**How films with (101) faces compare in density of states near the Fermi level, net spin moment per atom and work function**

The density of states near the Fermi level, net spin moment per atom and work function of 8 films with (101) faces fill the table below. None of these numbers is measured. CP2K computes them all with LDA. The atomic positions and cell shapes are relaxed beforehand with PBEsol.

| crystal | crystal structure | film | DOS within 0.2 eV of the Fermi level (states/eV per atom) | net moment per atom (μB) | work function (eV) |
|---|---|---|---|---|---|
| LaCo2P2(101) | I4/mmm | 3.5 Å | 1.0 | 0.2 | 4.7 |
| LaMn2Si2(101) | I4/mmm | 7.4 Å | 0.8 | 0.9 | 4.6 |
| Fe2B(101) | I4/mcm | 6.4 Å | 0.8 | 1.4 | 4.3 |
| VSb2(101) | I4/mcm | 6.3 Å | 0.8 | 0.3 | 4.7 |
| MnAl(101) | P4/mmm | 8.5 Å | 0.8 | 1.3 | 4.7 |
| CaCo2As2(101) | I4/mmm | 11.0 Å | 0.7 | 0.1 | 4.7 |
| Cu3SeO2(101) | – | 8 Å, Se at the surface | 0.6 | 0.0 | 5.0 |
| Cu3SO2(101) | – | 8 Å, S at the surface | 0.5 | 0.0 | 5.5 |

The table shows an opposing tendency: a larger net spin moment per atom usually goes with a smaller work function. The trend does not hold for MnAl(101) and LaMn2Si2(101). The net spin moment per atom of MnAl(101) (1.3 μB) exceeds that of LaMn2Si2(101) (0.9 μB), while the work function of MnAl(101) (4.7 eV) is larger than the 4.6 eV of LaMn2Si2(101).